The following table presents the effective hole mass and volume per atom of 6 crystals of space group P6_3mc that contain carbon, as calculated with PBE using CP2K.

| crystal | hole mass (mₑ) | volume per atom (Å³) |
|---|---|---|
| SiC | 0.629 | 10.431 |
| TaGaC2 | 3.568 | 13.510 |
| NbGaC2 | 0.719 | 13.606 |
| VInC2 | 0.446 | 14.249 |
| TaInC2 | 1.315 | 15.683 |
| LiCSN | 1.698 | 21.377 |

The values of the volume per atom span the interval between 10.431 Å³, found for SiC, and 21.377 Å³, found for LiCSN. Within this table, the volume per atom and the effective hole mass show no clear relation to each other. Although the volume per atom of TaGaC2 (13.510 Å³) is close to that of NbGaC2 (13.606 Å³), the two crystals differ markedly in effective hole mass: 3.568 mₑ against 0.719 mₑ.